### Calculated change in volume per atom, maximum gap near the Fermi level and substitution energy for point defects in crystals that contain tellurium

Below are change in volume per atom, maximum gap near the Fermi level and substitution energy of 9 point defects in crystals that contain tellurium. All values were calculated with rev-vdW-DF2 in VASP.

```
crystal,crystal structure,defect,change in volume (%),max. gap near the Fermi level (eV),substitution energy (eV)
GeBi2Sb2Te7,P3m1,"Zn-doped, cell of 36 atoms",-0.8,0.45,0.342
WMoTeS3,P3m1,"As-doped, cell of 24 atoms",-0.2,0.32,1.571
Mo4Te5Se3,Pm,"Br-doped, cell of 24 atoms",0.5,0.52,0.770
WMo3Te5Se3,P3m1,"As-doped, cell of 36 atoms",-1.3,0.51,0.651
GeSb2Te4,R3m,"Au-doped, cell of 28 atoms",-1.9,0.23,0.490
Ge2Sb2Te5,P-3m1,"Cu-doped, cell of 36 atoms",-2.2,0.38,0.496
WMoTe2Se2,P3m1,"Cl-doped, cell of 24 atoms",-0.6,0.43,0.535
W2TeS3,P3m1,"Cl-doped, cell of 24 atoms",0.4,0.33,1.504
PbSb2Te4,R-3m,"P-doped, cell of 28 atoms",-2.5,0.35,0.928
```

Maximum gap near the Fermi level is largest for Br-doped Mo4Te5Se3 (0.52 eV) and smallest for Au-doped GeSb2Te4 (0.23 eV). Between change in volume per atom and maximum gap near the Fermi level the table shows no evident link. The 3 crystals that contain selenium have a mean maximum gap near the Fermi level of 0.49 eV, the rest 0.34 eV.

The defect energies are for neutral defects, with atoms exchanged with the pure elements.